Computed outward shift of the neighbours and maximum shift of a host atom of point defects in crystals that contain gallium

I ran PET-OMat-S+D3(BJ) calculations in UPET for 11 point defects in crystals that contain gallium, and the table collects the resulting outward shift of the neighbours and maximum shift of a host atom.

| crystal | crystal structure | defect | mean outward shift of neighbours (Å) | max. shift of a host atom (Å) |
|---|---|---|---|---|
| LiGaS2 | P3m1 | S vacancy (next to 1 Ga and 3 Li), cell of 35 atoms | −0.131 | 0.6 |
| GaInN2 | P3m1 | In-on-Ga antisite, cell of 36 atoms | 0.156 | 0.2 |
| AlGa2N3 | P3m1 | Al-on-Ga antisite (site 3 of 4), cell of 36 atoms | −0.054 | 0.1 |
| Ga2TeSe | P-6m2 | Ga-on-Se antisite, cell of 32 atoms | 0.020 | 0.1 |
| GaInAs2 | P3m1 | Ga-on-In antisite, cell of 36 atoms | −0.132 | 0.1 |
| Ga2SeS | P-6m2 | S-on-Se antisite, cell of 72 atoms | −0.037 | 0.0 |
| Ga7InSe8 | P3m1 | Se vacancy (site 1 of 8), cell of 47 atoms | −0.360 | 0.4 |
| GaS | P6_3/mmc | Ga-on-S antisite, +0.8% biaxial strain in the (0001) plane, cell of 32 atoms | −0.005 | 0.0 |
| Ga2TeS2 | I4_1md | Ga-on-Te antisite, cell of 30 atoms | −0.046 | 0.1 |
| Ga3InS4 | P3m1 | In vacancy, cell of 31 atoms | 0.098 | 1.3 |
| Al2GaN3 | P3m1 | Al vacancy (site 4 of 4), cell of 47 atoms | 0.185 | 0.2 |

For these crystals, knowing the outward shift of the neighbours does not help much in guessing the maximum shift of a host atom.